**Table of density of states near the Fermi level and outward shift of the neighbours for point defects in crystals that contain silicon**

Listed are 6 point defects in crystals that contain silicon with their density of states near the Fermi level and outward shift of the neighbours, each calculated with PBE in VASP 6.6.1.

```
crystal   crystal structure                                                              defect  DOS within 0.4 eV of the Fermi level (states/eV per atom)  mean outward shift of neighbours (Å)
Si5GeC2                Pmm2                           C vacancy (site 2 of 2), cell of 31 atoms                                                       0.17                                −0.128
WSi2                 I4/mmm  W vacancy, +1% biaxial strain in the (001) plane, cell of 26 atoms                                                       0.18                                −0.023
PtSi                   Pnma                                        Si vacancy, cell of 31 atoms                                                       0.25                                −0.002
Co3NiSi8               Pmmm                          Co vacancy (site 1 of 2), cell of 23 atoms                                                       0.26                                −0.076
HfTiSi4                F222                                        Hf vacancy, cell of 35 atoms                                                       0.42                                −0.093
ZrTi3Si8               C222                          Ti vacancy (site 1 of 2), cell of 23 atoms                                                       0.44                                −0.026
```

In this table, the outward shift of the neighbours and the density of states near the Fermi level show no clear connection. At the extremes of outward shift of the neighbours stand the Si vacancy in PtSi with −0.002 Å and the C vacancy in Si5GeC2 with −0.128 Å.